Table of calculated formation energy and volume per atom for crystals that contain cerium

This section reports calculated formation energy and volume per atom for 15 crystals that contain cerium. All values were obtained with LDA as implemented in GPAW.

| crystal | structure | formation energy (eV/atom) | volume per atom (Å³) |
|---|---|---|---|
| CeB3C3 | R3m | -0.08 | 9.219 |
| CeIr3B | Pm-3m | -0.48 | 14.709 |
| CeTe | rock salt | -1.31 | 29.543 |
| CeO2 | fluorite | -3.77 | 12.872 |
| CeYCo4Si4 | C2/m | -0.88 | 14.154 |
| CeO2 | rutile | -3.55 | 15.180 |
| CeRh3B | Pm-3m | -0.70 | 14.376 |
| CeFeRuP2 | I-4m2 | -1.06 | 14.579 |
| CaCeCuO4 | Aem2 | -2.66 | 11.926 |
| CeTe | CsCl type | -1.19 | 26.360 |
| CeB6 | Pm-3m | -0.50 | 9.549 |
| CeAlGaCu3 | P2/m | -0.34 | 15.280 |
| CeCu2Ge2 | I4/mmm | -0.52 | 16.466 |
| CeFe4P12 | Im-3 | -0.85 | 13.269 |
| CeZrS2O2 | R3m | -2.70 | 17.524 |

For the crystals listed, the formation energy gives no reliable indication of the volume per atom. For the 4 crystals that contain boron, the volume per atom averages 11.963 Å³. The corresponding figure for the other crystals is 17.014 Å³.